### Calculated band gaps of crystals that contain gallium

In the table below are the band gaps of 13 crystals that contain gallium. These values were not taken from elsewhere but calculated by us with PW91 in SIESTA. The geometries entering these calculations come from an earlier relaxation with PBEsol. The mean atomic mass depends only on the formula, so it is not an outcome of the calculations.

| crystal | structure | mean atomic mass (u) | band gap (eV) |
|---|---|---|---|
| ScGaN2 | P4/mmm | 35.67 | 0.00 |
| Ti12GaIn2Sn | P-6m2 | 62.03 | 0.00 |
| Al3GaSe4 | I-42m | 58.32 | 0.00 |
| Ga2FePt | P4/mmm | 97.59 | 0.00 |
| GaW3C | Pm-3m | 126.65 | 0.00 |
| GaCuO2 | P3m1 | 41.32 | 0.00 |
| GaInN2 | Pmc2_1 | 53.14 | 0.59 |
| Ga3AlAs4 | Pc | 66.98 | 0.76 |
| AlGaS3 | C2/m | 38.58 | 0.81 |
| ScGaN2 | Fd-3m | 35.67 | 1.35 |
| AlGa4BN6 | P3m1 | 33.39 | 2.55 |
| GaAlN2 | Pna2_1 | 31.18 | 3.16 |
| AlGaB2N4 | Amm2 | 21.79 | 3.18 |

The table suggests that a higher mean atomic mass goes, more often than not, with a smaller band gap. This tendency does not hold everywhere. Ga3AlAs4 has a higher mean atomic mass than ScGaN2 (P4/mmm) (66.98 u against 35.67 u), yet its band gap of 0.76 eV is larger than the 0.00 eV of ScGaN2 (P4/mmm).